## Table of crystals that contain oxygen with maximum zone-centre phonon frequency without LO shift, formation energy, elastic constant C11 and elastic constant C12

Here we collect maximum zone-centre phonon frequency without LO shift, formation energy, elastic constant C11 and elastic constant C12 of 6 crystals that contain oxygen, each value calculated with vdW-DF using SIESTA.

| crystal | max. phonon at Γ, no LO shift (cm⁻¹) | formation energy (eV/atom) | C11 (GPa) | C12 (GPa) |
|---|---|---|---|---|
| NaReO4 (I4_1/amd) | 960.97 | -2.089 | 42 | 8.26 |
| Li2TaNbO6 (R-3) | 850.59 | -2.857 | 254 | 45.98 |
| MgTaO3 (cubic perovskite) | 614.60 | -2.553 | 355 | 98.05 |
| TaZnO3 (cubic perovskite) | 518.65 | -2.264 | 374 | 100.93 |
| TaCdO3 (cubic perovskite) | 509.15 | -2.317 | 348 | 107.21 |
| TaHgO3 (cubic perovskite) | 437.60 | -2.247 | 346 | 117.19 |

The elastic constant C12 and the maximum zone-centre phonon frequency without LO shift put the crystals in precisely opposite order. For the maximum zone-centre phonon frequency without LO shift, NaReO4 leads the table with 960.97 cm⁻¹, and TaHgO3 comes last with 437.60 cm⁻¹. Replacing one element by the next heavier member of its group lowers the maximum zone-centre phonon frequency without LO shift each time: TaZnO3 518.65 cm⁻¹, TaCdO3 509.15 cm⁻¹, TaHgO3 437.60 cm⁻¹.